### Fermi velocity and density of states at the Fermi level of crystals of two elements

For this part of the report, 6 crystals of two elements were calculated with RPBE in Elk, and their Fermi velocity and density of states at the Fermi level are given in the table. The atomic positions and cell shapes came from an earlier relaxation with PBE.

```
crystal           mean Fermi velocity (×10⁵ m/s)  DOS at the Fermi level (states/eV per atom)
SiPb (rock salt)                          13.027                                         0.61
SiSn (rock salt)                          12.579                                         0.55
InSi (rock salt)                          11.980                                         0.51
SiGe (rock salt)                          13.772                                         0.47
InCd (R-3m)                               15.564                                         0.42
TiSi (rock salt)                           3.248                                         0.28
```

The highest Fermi velocity in the table was found for InCd, at 15.564 ×10⁵ m/s, while the lowest Fermi velocity was that of TiSi, at 3.248 ×10⁵ m/s. No clear relation between density of states at the Fermi level and Fermi velocity could be seen in this table. In the series SiGe 13.772 ×10⁵ m/s, SiSn 12.579 ×10⁵ m/s, SiPb 13.027 ×10⁵ m/s, only one element changed, moving down a group of the periodic table, but the Fermi velocity did not change in one direction throughout.